Using PBE+U in SIESTA 5.4.2, I worked out the volume per atom and density for 8 crystals that contain oxygen, and these calculated values make up the table below. The mean atomic mass is fixed by the formula, so it is not one of the calculated results.

\begin{tabular}{lrrrr}
\hline
crystal & structure & volume per atom (Å³) & density (g/cm³) & mean atomic mass (u) \\
\hline
MgO & rock salt & 9.80 & 3.4 & 20 \\
NaGaO2 & R-3m & 10.82 & 4.8 & 31 \\
ZrTi3S2O6 & C2/m & 13.37 & 4.1 & 33 \\
VZn2AsO7 & Cm & 12.46 & 4.5 & 34 \\
SrTiO3 & I4/mcm & 12.42 & 4.9 & 37 \\
ZrO2 & P4\_2/nmc & 11.59 & 5.9 & 41 \\
WMoO6 & P4mm & 14.47 & 5.4 & 47 \\
CdO & rock salt & 13.62 & 7.8 & 64 \\
\hline
\end{tabular}

- There is a general tendency for the volume per atom to be larger where the mean atomic mass is higher.
- One exception concerns ZrO2 and ZrTi3S2O6. The mean atomic mass is higher for ZrO2 (41 u) than for ZrTi3S2O6 (33 u), while the volume per atom of ZrO2, at 11.59 Å³, is smaller than that of ZrTi3S2O6, at 13.37 Å³.
- The volume per atom ranges from 9.80 Å³ for MgO up to 14.47 Å³ for WMoO6.